## Calculated density, formation energy and volume per atom of crystals of space group P-6m2

Calculations with SevenNet-0+D3(BJ) in SevenNet gave the density, formation energy and volume per atom shown here. The set covers 9 crystals of space group P-6m2.

| crystal | density (g/cm³) | formation energy (eV/atom) | volume per atom (Å³) |
|---|---|---|---|
| Mo2TeSe3 | 7.25 | -0.6203 | 21.2 |
| GaInTe2 | 5.63 | -0.2861 | 32.4 |
| Y2Te2O | 5.52 | -1.9653 | 27.0 |
| GaSe | 4.98 | -0.5795 | 24.8 |
| CsCdCO3F | 4.83 | -1.7521 | 15.9 |
| RbCdCO3F | 4.43 | -1.8014 | 14.8 |
| KCdCO3F | 3.86 | -1.8266 | 14.2 |
| NaCdCO3F | 3.81 | -1.7419 | 13.4 |
| SiGeO4 | 2.40 | -2.1753 | 19.0 |

The volume per atom is largest for GaInTe2 and smallest for NaCdCO3F. The two values are 32.4 Å³ and 13.4 Å³. A higher density usually goes with a larger volume per atom in this table.

Mo2TeSe3 goes against this. Its density is higher than that of Y2Te2O (7.25 g/cm³ against 5.52 g/cm³). Yet its volume per atom is smaller (21.2 Å³ against 27.0 Å³). One more exception concerns RbCdCO3F and SiGeO4. The density is 4.43 g/cm³ for RbCdCO3F and 2.40 g/cm³ for SiGeO4, so it is higher for RbCdCO3F. The volume per atom is 14.8 Å³ for RbCdCO3F and 19.0 Å³ for SiGeO4. So RbCdCO3F has the smaller volume per atom here as well. Density depends on mass and volume per atom only. It equals the mean atomic mass over the volume per atom. In u and Å³, a factor of 1.6605 gives g/cm³. Mean volume per atom: 14.6 Å³ for the 4 crystals that contain cadmium, 24.9 Å³ for the others. Only one element is swapped, moving down its group. The volume per atom goes up step by step: NaCdCO3F 13.4 Å³, KCdCO3F 14.2 Å³, RbCdCO3F 14.8 Å³, CsCdCO3F 15.9 Å³.